Here we collect 10 films that contain arsenic and their band gap, electron affinity and ionisation energy. Every value was calculated with r2SCAN, using GPAW. The structures used here come from an earlier relaxation with PBE.

```
crystal           crystal structure    film  band gap (eV)  electron affinity (eV)  ionisation energy (eV)
Al5As2P3(100)                  Imm2   5.9 Å            0.6                     5.1                     5.7
Ga5SbAs4(010)                    Cm   6.2 Å            0.5                     4.6                     5.2
AlGaAsN(11-20)                 P3m1   7.2 Å            0.8                     4.5                     5.2
In4SbAsP2(010)                   Cm   6.6 Å            0.8                     4.4                     5.2
AlAs(110)               zinc blende   8.1 Å            1.5                     4.2                     5.7
BaRu2As2(101)                I4/mmm   4.0 Å            0.2                     4.1                     4.3
GaAlAs2(11-20)                  R3m   8.1 Å            1.4                     4.0                     5.5
In2SbAs(11-20)                 P3m1   9.1 Å            1.1                     4.0                     5.1
Ga3As2P(010)                   Imm2  12.0 Å            1.3                     4.0                     5.3
Al2Ga2InAs5(010)                 Cm   4.1 Å            2.1                     3.6                     5.6
```

- There is a rough trend that the electron affinity is smaller where the band gap is larger.
- AlGaAsN(11-20) and BaRu2As2(101) do not follow this. The band gap of AlGaAsN(11-20) is larger (0.8 eV versus 0.2 eV), but its electron affinity of 4.5 eV is larger than the 4.1 eV of BaRu2As2(101).
- The largest electron affinity in the table belongs to Al5As2P3(100) (5.1 eV), the smallest electron affinity to Al2Ga2InAs5(010) (3.6 eV).
- The 3 crystals that contain phosphorus have a mean electron affinity of 4.5 eV, the others one of 4.1 eV.